The table below lists the calculated substitution energy and distance to the site's neighbours of 12 point defects in crystals that contain oxygen. All values were obtained with MACE-MPA-0 in MACE.

```
crystal,crystal structure,defect,substitution energy (eV),mean distance to neighbours (Å)
ZrO2,P2_1/c,"Ge-doped, cell of 24 atoms",8.940,2.36
CaLaAlO4,I4mm,"Zn-doped, cell of 35 atoms",5.324,2.00
Ga2InCuO4,P-6m2,"Hg-doped, cell of 32 atoms",5.088,2.29
ZrHfSi2O8,I-4,"Ga-doped, cell of 24 atoms",4.300,1.87
SiO2,C2,"Ge-doped, cell of 24 atoms",3.567,1.76
GeSn3O8,Immm,"Bi-doped, cell of 24 atoms",2.576,2.19
MgZn3O4,P3m1,"Li-doped, cell of 32 atoms",2.104,2.02
La2O3,P-3m1,"Hf-doped, cell of 30 atoms",0.819,2.23
Mg2GeSnO6,R3,"Ga-doped, cell of 40 atoms",0.753,2.04
PbO2,rutile,"Cl-doped, cell of 24 atoms",0.564,2.64
ScGaSiGeO7,P1,"B-doped, cell of 44 atoms",-0.302,1.50
In2O3,R-3c,"Lu-doped, cell of 30 atoms",-5.140,2.23
```

The highest substitution energy in the table belongs to Ge-doped ZrO2 (8.940 eV), and the lowest belongs to Lu-doped In2O3 (-5.140 eV). The distance to the site's neighbours does not follow the substitution energy in any evident way across this set.

The defect energies are for neutral defects, where atoms are exchanged with the pure elements.